Density of states near the Fermi level and net spin moment per atom for a set of crystals that contain cobalt

Calculations with LDA, carried out in FLEUR, give the density of states near the Fermi level and net spin moment per atom of the 11 crystals that contain cobalt listed below. Relaxed structures were taken from a prior step with PBEsol. No calculation is needed for the mean atomic mass, which is given by the formula.

| crystal | structure | DOS within 0.2 eV of the Fermi level (states/eV per atom) | mean atomic mass (u) | net moment per atom (μB) |
|---|---|---|---|---|
| Fe3Co2 | I4/mmm | 0.9 | 57 | 2.2 |
| FeCoNi | P3m1 | 1.5 | 58 | 1.4 |
| Co3Ni2Ru | Pmmm | 1.4 | 66 | 0.9 |
| CoCu | CsCl type | 0.9 | 61 | 0.7 |
| Co2NiRu | Cm | 1.6 | 69 | 0.5 |
| CoNi2Ag3 | Cm | 1.6 | 83 | 0.4 |
| Co3Pd3Sb2 | P4mm | 0.8 | 92 | 0.2 |
| CoWGe | P-62m | 1.3 | 105 | 0.0 |
| Co3Mo | P6_3/mmc | 1.0 | 68 | 0.0 |
| Co3Mo | Cu3Au type | 1.0 | 68 | 0.0 |
| CoRu3 | Imm2 | 1.1 | 91 | 0.0 |

In most cases, a crystal with a larger net spin moment per atom has a lower mean atomic mass. Against this trend, CoNi2Ag3 has a larger net spin moment per atom than Co3Mo (P6_3/mmc) (0.4 μB and 0.0 μB), but a mean atomic mass that is higher, 83 u as opposed to 68 u.